Computed density of states near the Fermi level and Fermi velocity for a set of crystals of two elements

For 8 crystals of two elements, we report the density of states near the Fermi level and Fermi velocity as obtained from calculations with r2SCAN, run in VASP 6.6.1. The crystal structures used here had already been relaxed with LDA before these calculations were run. Unlike the other columns, the mean atomic mass is not calculated in these runs. It is derived from the formula alone.

| crystal | DOS within 0.2 eV of the Fermi level (states/eV per atom) | mean Fermi velocity (×10⁵ m/s) | mean atomic mass (u) |
|---|---|---|---|
| TiN (rock salt) | 0.383 | 7.68 | 30.94 |
| FeO (rock salt) | 0.543 | 3.63 | 35.92 |
| CuO (P4_2/mmc) | 0.546 | 3.01 | 39.77 |
| Mg3Cd (Cu3Au type) | 0.361 | 10.96 | 46.33 |
| Fe3Co (R-3m) | 0.309 | 6.29 | 56.62 |
| InPd3 (Cu3Au type) | 0.698 | 3.94 | 108.52 |
| Ce3Al (Cu3Au type) | 2.648 | 1.45 | 111.84 |
| SmTe (rock salt) | 1.021 | 1.66 | 138.98 |

Of all entries, Mg3Cd has the highest Fermi velocity, at 10.96 ×10⁵ m/s, while Ce3Al has the lowest Fermi velocity, at 1.45 ×10⁵ m/s. A higher Fermi velocity mostly goes together with a lower density of states near the Fermi level in this set, with some exceptions. One departure from this trend is TiN: its Fermi velocity of 7.68 ×10⁵ m/s is higher than that of Fe3Co (6.29 ×10⁵ m/s), yet its density of states near the Fermi level, 0.383 states/eV per atom, is higher than the 0.309 states/eV per atom of Fe3Co.